Computed mean nearest-neighbour distance and electronic permittivity for crystals of space group Immm

Calculated values of mean nearest-neighbour distance and electronic permittivity for 7 crystals of space group Immm are collected in the table. All calculations used PBEsol and were run in the unnamed code.

```
crystal  mean nearest-neighbour distance (Å)  electronic relative permittivity
Hf3TiO8                               2.0098                               5.5
Hf3PbO8                               2.0889                               5.3
Hf3GeO8                               1.9769                               4.8
Hf3SnO8                               2.0757                               4.7
CaMg3C8                               1.5847                               4.2
BaSr3O8                               1.8441                               3.5
NaC                                   1.9201                               2.7
```

Crystals with a higher electronic permittivity tend to have a larger mean nearest-neighbour distance as well. One departure from this trend concerns CaMg3C8 and NaC. Although the electronic permittivity of CaMg3C8 is higher (4.2 versus 2.7), its mean nearest-neighbour distance is smaller (1.5847 Å versus 1.9201 Å).